**Results for crystals that contain iron: net spin moment per atom and formation energy**

Calculated net spin moment per atom and formation energy for 8 crystals that contain iron are given in the table. The calculations used PBE as implemented in VASP. Unlike the other columns, the mean atomic mass is taken from the formula rather than from any calculation.

```
crystal             net moment per atom (μB)  formation energy (eV/atom)  mean atomic mass (u)
Fe11Mo6B5 (C2/m)                        0.59                      -0.150                    57
BaFeSi (P2_1/c)                         0.57                      -0.134                    74
Fe8Pt4SiSn4 (I4/m)                      1.11                      -0.116                   102
LuV4Fe2Si6 (Immm)                       0.00                      -0.459                    51
CaFeSn (Imm2)                           0.30                      -0.145                    72
Fe2Pd3Pt2 (I4/mmm)                      1.01                      -0.079                   117
LaAl2FeO6 (P4/mmm)                      0.50                      -2.381                    34
NbFeB (Fmmm)                            0.00                      -0.172                    53
```

The ranking by mean atomic mass matches the ranking by formation energy for every crystal listed. LaAl2FeO6 shows the lowest formation energy (-2.381 eV/atom), and Fe2Pd3Pt2 the highest (-0.079 eV/atom).